## Crystals that contain zinc and their band gap, elastic constant C12 and longitudinal speed of sound

This table lists band gap, elastic constant C12 and longitudinal speed of sound for 11 crystals that contain zinc, all calculated with LDA in VASP.

```
crystal      structure  band gap (eV)  C12 (GPa)  longitudinal speed of sound (km/s)
CaZnO2            P3m1            1.6      90.29                                5.83
ZnTe          wurtzite            1.3      40.84                                3.88
ZnSiN2            P3m1            0.9     134.59                                8.20
LiZnAs    half-Heusler            0.8      40.07                                5.10
ZnO           P4_2/mnm            0.8     116.11                                5.83
ZnCdSe2          P-4m2            0.7      36.43                                4.04
Zn2C      antifluorite            0.2      78.45                                6.27
ZnHg            P4/mmm            0.0      69.64                                2.67
ZnHg3Te4         P-4m2            0.0      29.05                                3.05
MgZn3Se4         Pm-3m            0.0      53.80                                4.76
TiZn3       Cu3Au type            0.0     109.70                                5.21
```

ZnSiN2 has the highest elastic constant C12 here, 134.59 GPa. At the other end is ZnHg3Te4, with 29.05 GPa. Roughly speaking, crystals with a higher elastic constant C12 tend to have a higher longitudinal speed of sound too. One exception is ZnHg against LiZnAs: ZnHg has the higher elastic constant C12 (69.64 GPa versus 40.07 GPa), but its longitudinal speed of sound is lower, 2.67 km/s versus 5.10 km/s.